# Band gaps of crystals of four elements: Calculated Values

This table covers 16 crystals of four elements. Their band gaps come from HSE03 calculations run in VASP 6.6.1. Structures come from a prior relaxation with PBEsol. The mean atomic mass is not a calculated result but follows from the formula. Not all of these crystals are necessarily makeable, and calculations like these cannot tell. Some exist only on paper.

\begin{tabular}{lrr}
\hline
crystal & band gap (eV) & mean atomic mass (u) \\
\hline
K2NaAlF6 (Fm-3m) & 9.10 & 24.2 \\
Si2SnCO8 (P-4m2) & 4.76 & 26.2 \\
YScAl2N4 (Cmmm) & 1.67 & 30.5 \\
Sr2CaMgF8 (I4/mmm) & 8.21 & 32.6 \\
K3Mo2ClO7 (P6\_3/mmc) & 4.37 & 35.1 \\
Na4I3BrO12 (R3) & 4.95 & 37.2 \\
SrTi2PbO6 (I4mm) & 2.96 & 48.7 \\
YSc2In3N6 (C2/m) & 2.78 & 50.6 \\
AlSnBrN2 (I-4m2) & 1.36 & 50.7 \\
Rb2KBiF6 (Fm-3m) & 5.90 & 53.3 \\
MnCdAg2Cl6 (R3) & 3.17 & 59.6 \\
CsRbSnCl6 (R-3m) & 3.63 & 61.1 \\
Cd2SnPb2S5 (R3m) & 0.96 & 91.8 \\
CdSnPbSe3 (P3m1) & 0.42 & 112.5 \\
Mg2Hg4Te3Se3 (P3m1) & 0.00 & 122.6 \\
CsPbI2Br (P4/mmm) & 1.69 & 134.8 \\
\hline
\end{tabular}

The band gap ranges from 0.00 eV for Mg2Hg4Te3Se3 to 9.10 eV for K2NaAlF6. As the mean atomic mass increases, the band gap mostly decreases. The tendency fails for Rb2KBiF6 and YScAl2N4. Although Rb2KBiF6 has the higher mean atomic mass, 53.3 u against 30.5 u, its band gap of 5.90 eV is larger than the 1.67 eV of YScAl2N4. Split by whether they contain fluorine, the crystals differ in mean band gap: 7.74 eV for those 3, 2.52 eV for the others.